**Band gaps of crystals that contain chlorine, computed values**

For 8 crystals that contain chlorine, the band gaps given here were obtained from rSCAN calculations carried out with VASP. The geometries were taken from an earlier relaxation with PBE+D3(BJ). The mean atomic mass listed in the table is not a result of the calculations but follows directly from the chemical formula.

```
crystal      structure  mean atomic mass (u)  band gap (eV)
OsI2Cl2           Cmmm                   103          0.000
VSBrCl            Imm2                    50          0.000
InAuAsCl          P3m1                   106          0.000
VTeBrCl           Imm2                    73          0.000
Ti2BrN2Cl          R3m                    40          0.841
NbSbCl8           Cmmm                    50          0.878
HfTiN2Cl2       P2_1/m                    54          1.416
Cd2Hg2I5Cl3       Pmm2                   114          1.530
```

The values give no clear sign that the band gap depends on the mean atomic mass here.